This table summarizes electron affinity and band gap of 13 films with (010) faces, as computed at the WC level with SIESTA. Before the present calculations, each structure was relaxed with r2SCAN.

```
crystal             crystal structure    film  electron affinity (eV)  band gap (eV)
ZnSnAsP(010)                       Cc  12.2 Å                    4.38           0.56
Ge2TeSe(010)                       Cm   6.1 Å                    4.23           0.87
Li2TiO3(010)                     C2/c   8.6 Å                    4.15           2.15
AlGaInAs3(010)                   Imm2  10.3 Å                    4.15           0.78
Sn2Te5(010)                      C2/m  10.7 Å                    4.10           0.43
Al3GaIn2As3P3(010)                 Cm  12.1 Å                    3.97           1.15
Ge2Sb2Te5(010)                     Cm   6.0 Å                    3.76           0.79
Sc2Ge2Te4Se(010)                   Cm   5.8 Å                    3.70           1.34
CuPbAsO4(010)                     P-1  11.4 Å                    3.53           2.08
In3SbAsP(010)                      Cm   4.4 Å                    3.44           1.59
MgZnO2(010)                    Pmc2_1  11.2 Å                    3.16           1.87
ScTaO4(010)                      P2/c  17.0 Å                    2.79           3.95
Na5LiC6(010)                     Imm2  12.1 Å                    1.03           3.45
```

In general, electron affinity falls as band gap rises in this set. This does not hold for Li2TiO3(010) and Sc2Ge2Te4Se(010): Li2TiO3(010) has the larger band gap (2.15 eV against 1.34 eV), but its electron affinity is larger (4.15 eV against 3.70 eV). An additional deviation involves Ge2TeSe(010) and Sn2Te5(010). Despite a larger band gap of 0.87 eV against 0.43 eV for Sn2Te5(010), Ge2TeSe(010) has an electron affinity of 4.23 eV, which is larger than the value of 4.10 eV for Sn2Te5(010). Crystals that contain oxygen (4 in total) have a mean band gap of 2.51 eV, against 1.22 eV for the others. With 3.95 eV, the band gap of ScTaO4(010) is the largest in the set. At the other end, Sn2Te5(010) has 0.43 eV.